### Crystals of four elements compared by onset of strong absorption, refractive index at 589 nm and median optical transition energy

The table below lists the onset of strong absorption, refractive index at 589 nm and median optical transition energy of 8 crystals of four elements, all calculated with r2SCAN (shifted to the DD-RSH-CAM gap) in VASP.

```json
[
  {"crystal": "Mg2SiSnAs4", "structure": "I-4", "onset of absorption above 10 per μm (eV)": 2.4, "refractive index at 589 nm": 3.691, "median optical transition energy (eV)": 4.44},
  {"crystal": "Li2TaBiO6", "structure": "R3", "onset of absorption above 10 per μm (eV)": 4.3, "refractive index at 589 nm": 2.179, "median optical transition energy (eV)": 8.54},
  {"crystal": "Sc2TaNbO8", "structure": "P2", "onset of absorption above 10 per μm (eV)": 6.6, "refractive index at 589 nm": 2.065, "median optical transition energy (eV)": 10.44},
  {"crystal": "TaNbIn2O8", "structure": "P2", "onset of absorption above 10 per μm (eV)": 6.4, "refractive index at 589 nm": 2.019, "median optical transition energy (eV)": 10.54},
  {"crystal": "Y2TaNbO8", "structure": "P2", "onset of absorption above 10 per μm (eV)": 6.9, "refractive index at 589 nm": 2.007, "median optical transition energy (eV)": 11.42},
  {"crystal": "TaNbAl2O8", "structure": "P2", "onset of absorption above 10 per μm (eV)": 6.4, "refractive index at 589 nm": 2.018, "median optical transition energy (eV)": 11.57},
  {"crystal": "Li8GeSnO8", "structure": "Amm2", "onset of absorption above 10 per μm (eV)": 7.4, "refractive index at 589 nm": 1.597, "median optical transition energy (eV)": 13.99},
  {"crystal": "BaHfN2O8", "structure": "P-3m1", "onset of absorption above 10 per μm (eV)": 8.3, "refractive index at 589 nm": 1.655, "median optical transition energy (eV)": 14.46}
]
```

Of all the crystals listed, BaHfN2O8 has the highest median optical transition energy and Mg2SiSnAs4 the lowest median optical transition energy: 14.46 eV and 4.44 eV, respectively. There is a general tendency for the median optical transition energy to be lower where the refractive index at 589 nm is higher, with some exceptions. One exception is TaNbAl2O8 compared with Y2TaNbO8: the refractive index at 589 nm of TaNbAl2O8 is higher (2.018 against 2.007), but its median optical transition energy is higher, at 11.57 eV against 11.42 eV.